## Calculated distance to the site's neighbours and maximum gap near the Fermi level for point defects in crystals that contain sulfur

Listed below are 9 point defects in crystals that contain sulfur with their distance to the site's neighbours and maximum gap near the Fermi level. All values were calculated with GFN1-xTB in tblite 0.8.0.

```
crystal	crystal structure	defect	mean distance to neighbours (Å)	max. gap near the Fermi level (eV)
W2Se3S	–	16.7% As, sheet	2.514	1.94
WMoS4	Pmma	Nb-doped, cell of 24 atoms	2.430	1.28
WS2	P6_3/mmc	Cl-doped, +3% biaxial strain in the (0001) plane, cell of 24 atoms	2.617	1.15
WMoSeS3	P3m1	Ta-doped, cell of 24 atoms	2.436	1.12
MoSeS	–	25% P, sheet	2.471	1.02
W4Se3S5	P3m1	Mo-doped, cell of 36 atoms	2.490	0.83
WSeS	P3m1	P-doped, cell of 48 atoms	2.451	0.83
ZrS2	–	7.14% As, sheet	2.605	0.47
TiS2	Fd-3m	Hf-doped, cell of 48 atoms	2.491	0.28
```

No clear tendency is found when the maximum gap near the Fermi level is compared with the distance to the site's neighbours in this set. The distance to the site's neighbours ranges from 2.430 Å for Nb-doped WMoS4 to 2.617 Å for Cl-doped WS2. The mean distance to the site's neighbours is 2.446 Å among the 3 crystals that contain molybdenum and 2.528 Å among the others.